## Computed minimum direct gap and electron affinity for films with (010) faces

Below are 11 films with (010) faces with their minimum direct gap and electron affinity, each calculated with PBE using GPAW.

```
crystal            crystal structure    film  minimum direct gap (eV)  electron affinity (eV)
Mg3CdO4(010)                      Cm   5.1 Å                    1.951                     3.5
ZrHf3O8(010)                    Cmmm   6.9 Å                    3.789                     3.7
ZrGeO4(010)                     Cmmm   6.8 Å                    1.811                     5.6
LiAg3Br4(010)                   C2/m  10.2 Å                    1.339                     4.2
MgSiN2(010)                   Pna2_1   9.7 Å                    3.113                     2.6
Mg2CdHgTe4(010)                   Cm   4.7 Å                    2.216                     3.3
LiPbIO(010)                     C2/m   6.1 Å                    2.902                     2.5
Al3Ga2Sb2As3(010)                 Cm   4.2 Å                    1.579                     3.7
ZrHfO4(010)                     Pmmn   3.6 Å                    3.746                     2.5
Al3GaAs3P(010)                    Cm   8.0 Å                    1.511                     4.0
B2AsN(010)                        Cm   5.6 Å                    1.266                     4.1
```

In general, crystals with a larger electron affinity have a smaller minimum direct gap, although the relation is only approximate. The trend does not hold for ZrHf3O8(010) and LiPbIO(010). With 3.7 eV against 2.5 eV, ZrHf3O8(010) has the larger electron affinity, and still its minimum direct gap, at 3.789 eV, is larger than that of LiPbIO(010), at 2.902 eV.